Computed elastic constant C11 and shear modulus for crystals of space group P4/nmm

The elastic constant C11 and shear modulus below are computed values. We got them with MACE-MPA-0 in MACE, for 15 crystals of space group P4/nmm. One column doesn't come from the calculations: the mean atomic mass. You get that from the formula. These results say nothing about whether the crystals can be made. Some of them have only been proposed on paper.

| crystal | mean atomic mass (u) | C11 (GPa) | shear modulus (GPa) |
|---|---|---|---|
| BaMgAsCl | 68 | 40 | 6.46 |
| CaScSi | 38 | 88 | 29.18 |
| NaZnP | 40 | 90 | 23.45 |
| VAu | 124 | 164 | 42.58 |
| CeAsO | 77 | 173 | 60.55 |
| CoNiGe4 | 68 | 174 | 39.83 |
| LiGdSO | 53 | 175 | 30.48 |
| CoAg | 83 | 181 | 39.75 |
| TiNiGe | 60 | 189 | 52.34 |
| ZrNiGe2 | 74 | 212 | 71.56 |
| Li2ZrSiO5 | 24 | 231 | 61.85 |
| MoSiAs | 66 | 247 | 82.38 |
| ScInN2 | 47 | 326 | 102.32 |
| FeRu | 78 | 382 | 123.79 |
| HfTaC2 | 96 | 632 | 229.48 |

For the shear modulus, the two ends are HfTaC2 at 229.48 GPa and BaMgAsCl at 6.46 GPa. Now compare the shear modulus with the elastic constant C11. A higher shear modulus mostly comes with a higher elastic constant C11. But look at VAu and LiGdSO. VAu has the higher shear modulus, 42.58 GPa against 30.48 GPa. Yet its elastic constant C11 is lower: 164 GPa against 175 GPa.